The table lists the minimum optical phonon frequency, maximum zone-centre phonon frequency without LO shift and density of 10 crystals of space group P4/mmm, calculated with MACE-MPA-0 in MACE 0.3.16.

```
crystal    min. optical phonon at Γ (cm⁻¹)  max. phonon at Γ, no LO shift (cm⁻¹)  density (g/cm³)
MgSnBi2O6                             -228                                   783              8.4
La2LuAlO6                             -204                                   764              7.3
KInSn2O6                              -147                                   715              6.0
Y2TiAlO6                              -109                                   711              5.2
ZrTaSi2                                 75                                   370              7.6
CoNi9Pt2                                84                                   255             11.4
TiCoGe2                                 89                                   225              7.5
InCu6Sn                                 82                                   189              8.9
ZnPt6Si                                -68                                   187             17.6
Nb2PtRu                                 70                                   182             12.1
```

Where the maximum zone-centre phonon frequency without LO shift is higher, the density tends to be lower. Compare MgSnBi2O6 and Y2TiAlO6: MgSnBi2O6 has the higher maximum zone-centre phonon frequency without LO shift (783 cm⁻¹, 711 cm⁻¹), but the higher density (8.4 g/cm³, 5.2 g/cm³). Compare InCu6Sn (maximum zone-centre phonon frequency without LO shift 189 cm⁻¹, density 8.9 g/cm³) with ZnPt6Si (maximum zone-centre phonon frequency without LO shift 187 cm⁻¹, density 17.6 g/cm³): close in maximum zone-centre phonon frequency without LO shift, clearly apart in density. Of these, ZnPt6Si has the highest density (17.6 g/cm³) and Y2TiAlO6 the lowest density (5.2 g/cm³). Those that contain platinum, 3 in all, average 13.7 g/cm³ in density. The remaining crystals average 7.3 g/cm³. Negative entries in the table denote imaginary phonon frequencies, and any such frequency shows that the structure is unstable in this form.